### Band gap, ionisation energy and electron affinity for films that contain oxygen

Using PBE as implemented in CP2K, the band gap, ionisation energy and electron affinity were calculated for 10 films that contain oxygen. The results are shown below. The structures were not relaxed with the same method: that step was done earlier with PBEsol.

```
crystal          crystal structure    film  band gap (eV)  ionisation energy (eV)  electron affinity (eV)
PbO2(100)                     Pbcn   7.6 Å           0.46                    7.80                   7.346
LiNbO3(0001)                   R-3   4.7 Å           4.07                    6.79                   2.723
TaNO(001)                   P2_1/c   5.1 Å           2.00                    6.84                   4.840
MoPbO4(001)                 I4_1/a  12.0 Å           2.51                    7.02                   4.508
TiSiO4(100)                 Pmn2_1   8.4 Å           2.20                    6.31                   4.108
BaTaSbO6(11-20)               P312   8.1 Å           2.38                    7.38                   5.005
LaCuSeO(100)                P4/nmm   4.0 Å           1.21                    3.97                   2.760
YNbO4(001)                    P2/c   7.9 Å           3.54                    7.22                   3.671
ZnWO4(001)                    P2/c   7.4 Å           2.14                    7.59                   5.451
NbBO4(110)                I4_1/amd   6.6 Å           2.70                    7.91                   5.213
```

The ionisation energy ranges from 3.97 eV for LaCuSeO(100) up to 7.91 eV for NbBO4(110). If we order the crystals by electron affinity, the ionisation energy mostly increases along the list as well.

Not every pair follows this. Although TaNO(001) has a larger electron affinity than YNbO4(001) (4.840 eV against 3.671 eV), its ionisation energy is lower (6.84 eV against 7.22 eV). With electron affinities of 2.723 eV and 2.760 eV, LiNbO3(0001) and LaCuSeO(100) are close in electron affinity, but their ionisation energies (6.79 eV and 3.97 eV) are not.